Results for sheets that contain indium: ionisation energy, electron affinity and minimum direct gap

Below are the ionisation energy, electron affinity and minimum direct gap for 6 sheets that contain indium. I obtained every value from r2SCAN calculations run in VASP 6.6.1. Before these calculations, the structures had been relaxed with PBE+D3(BJ).

```
crystal                            form  ionisation energy (eV)  electron affinity (eV)  minimum direct gap (eV)
InS                  parallel, S over S                   6.471                   4.462                    2.052
InTe            turned 180°, Te over In                   5.279                   4.025                    1.530
InSe      turned 180°, Se over a hollow                   5.881                   4.497                    1.428
MgIn2Se4                   single layer                   5.600                   4.328                    1.279
In2Te5                         2 layers                   5.173                   4.054                    1.267
InAgI4                         2 layers                   5.800                   4.954                    0.994
```

Among these results, In2Te5 has the lowest ionisation energy (5.173 eV) and InS the highest ionisation energy (6.471 eV). As far as I can see, the electron affinity tends to follow the ionisation energy: where the ionisation energy is higher, the electron affinity is usually larger too. I note an exception in InS compared with InAgI4: its ionisation energy is higher (6.471 eV versus 5.800 eV), while its electron affinity is smaller (4.462 eV versus 4.954 eV).